The table lists maximum gap near the Fermi level and substitution energy for 13 bismuth-doped crystals, calculated with r2SCAN in GPAW 26.7.0.

| crystal | crystal structure | defect | max. gap near the Fermi level (eV) | substitution energy (eV) |
|---|---|---|---|---|
| AlGaTeS2 | Imm2 | Bi-doped, cell of 30 atoms | 1.061 | 1.22 |
| SiGe4 | I-4m2 | Bi-doped, cell of 30 atoms | 0.438 | 1.42 |
| Ba2TiSnO6 | Fm-3m | Bi-doped, cell of 40 atoms | 0.805 | 3.22 |
| Si3Ge4Sn | Cm | Bi-doped, cell of 32 atoms | 0.280 | 1.43 |
| Sr2ZnN2 | I4/mmm | Bi-doped, cell of 25 atoms | 0.576 | 3.36 |
| SiGe | Imm2 | Bi-doped, cell of 32 atoms | 0.264 | 1.67 |
| Ge2SnTe3 | Cm | Bi-doped, cell of 24 atoms | 0.402 | 0.81 |
| Ge2SnTe2Se | Cm | Bi-doped, cell of 24 atoms | 0.304 | 0.96 |
| TiSiC2 | P3m1 | Bi-doped, cell of 48 atoms | 1.076 | 3.77 |
| ZrTiO4 | P2/c | Bi-doped, cell of 24 atoms | 2.237 | 8.66 |
| SiGe2 | I-4m2 | Bi-doped, cell of 30 atoms | 0.676 | 1.55 |
| Rb2PtCl4 | P4/mmm | Bi-doped, cell of 28 atoms | 1.307 | -0.52 |
| Hf4CoIr3Sb4 | P-43m | Bi-doped, cell of 24 atoms | 1.298 | 1.05 |

Bi-doped ZrTiO4 has the largest maximum gap near the Fermi level, at 2.237 eV. Bi-doped SiGe has the smallest, at 0.264 eV. Sorting the entries by substitution energy does not produce any clear trend in maximum gap near the Fermi level. The 6 crystals that contain germanium have a mean maximum gap near the Fermi level of 0.394 eV. For the others the mean is 1.194 eV. The energies below are for neutral defects and assume that atoms are exchanged with the pure elements.